With GPAW, the volume per atom, band gap and formation energy were computed at the revPBE level for 17 crystals that contain arsenic, which are collected in the following table.

| crystal | volume per atom (Å³) | band gap (eV) | formation energy (eV/atom) |
|---|---|---|---|
| ZrAs (zinc blende) | 28.1 | 0.000 | −0.47 |
| AlGaIn4As2P4 (Cm) | 25.9 | 0.445 | −0.33 |
| Al6Ga2As7P (Cm) | 23.7 | 1.389 | −0.47 |
| ScAlAsP (Pmm2) | 25.2 | 0.926 | −0.70 |
| In3SbAsP (Imm2) | 31.1 | 0.000 | −0.20 |
| Al2Ga6As7P (Cm) | 24.0 | 0.547 | −0.40 |
| Al3As2P (Imm2) | 23.0 | 1.559 | −0.54 |
| NaMgAs (P4/nmm) | 24.1 | 0.963 | −0.64 |
| AlInAsP (R3m) | 25.4 | 1.021 | −0.39 |
| InBAsP (R3m) | 20.3 | 0.000 | 0.11 |
| NaBeAs (P6_3/mmc) | 19.8 | 1.315 | −0.40 |
| Ga3As2P (P6_3mc) | 23.5 | 0.427 | −0.36 |
| Ga2AsP (R3m) | 23.0 | 0.617 | −0.38 |
| Al3GaSb2As2 (Cmm2) | 27.3 | 0.438 | −0.29 |
| ZrAs (P6_3/mmc) | 20.8 | 0.000 | −1.15 |
| B2SbAs (P3m1) | 16.3 | 0.641 | 0.24 |
| NaTiAs (P4/nmm) | 21.9 | 0.000 | −0.58 |

Among the listed crystals, the volume per atom of In3SbAsP is largest and that of B2SbAs is smallest, with 31.1 Å³ and 16.3 Å³ respectively. No clear relation between the band gap and the volume per atom is seen in this table.

Calculated band gaps from revPBE usually fall below the measured ones.